For 8 crystals of four elements, the elastic constant C11, elastic constant C12 and elastic constant C13 were calculated with PET-MAD-S 1.6 in UPET 0.3.1, and the table gathers the results.

| crystal | C11 (GPa) | C12 (GPa) | C13 (GPa) |
|---|---|---|---|
| Sc3AgAs2Te2 (P-4m2) | 37.2 | 126.2 | 34.5 |
| RbPb2PBr2 (P-6m2) | 41.5 | 22.7 | 21.2 |
| CaMgBiF (P4/nmm) | 95.3 | 21.6 | 32.4 |
| PdPtSbAs (P3m1) | 151.4 | 89.8 | 86.5 |
| ZrSi5Ge3C3 (P3m1) | 157.7 | 71.6 | 105.3 |
| Zn4GaAgOs2 (R-3m) | 236.4 | 151.9 | 112.5 |
| TiTa2NbC4 (R3m) | 439.8 | 119.9 | 167.0 |
| TaNbWC3 (I4mm) | 465.4 | 277.8 | 125.2 |

Crystals with a higher elastic constant C11 tend to have a higher elastic constant C13 as well. RbPb2PBr2 and Sc3AgAs2Te2 do not fit the pattern. The elastic constant C11 of RbPb2PBr2, 41.5 GPa, is higher than that of Sc3AgAs2Te2, 37.2 GPa, but its elastic constant C13 is lower: 21.2 GPa versus 34.5 GPa. Splitting the table helps: the 3 entries that contain carbon average 132.5 GPa in elastic constant C13, the remaining ones 57.4 GPa. Across the table, elastic constants C13 run from 21.2 GPa for RbPb2PBr2 to 167.0 GPa for TiTa2NbC4.